# A table of crystals that contain oxygen with band gap and volume per atom

This table lists 14 crystals that contain oxygen. For each one it gives the band gap and volume per atom. All values were calculated with HSE06 in VASP 6.6.1.

```
crystal           structure  band gap (eV)  volume per atom (Å³)
Ba2TiNbO6             Fm-3m           0.00                 13.09
ZrSO                 P4/nmm           1.62                 13.56
Ca2LuRuO6              C2/m           2.12                 12.64
LaInAu2O4              C2/m           2.48                 17.11
YAl2Cu3O6              C2/m           3.42                 11.56
MgZnO2                 P3m1           3.49                 11.92
KTaO3      cubic perovskite           3.51                 12.69
HfSn3O8               I-42m           3.52                 11.27
YCuO2                  R-3m           3.98                 15.33
TeO2               P4_12_12           4.17                 15.12
K3SbO4                P-43n           4.40                 20.93
SnSiO4               P4_122           4.65                 21.92
BaMoO4               I4_1/a           5.74                 16.84
BeO               rock salt          10.37                  5.87
```

Compare the volume per atom with the band gap. There's no clear pattern in this table.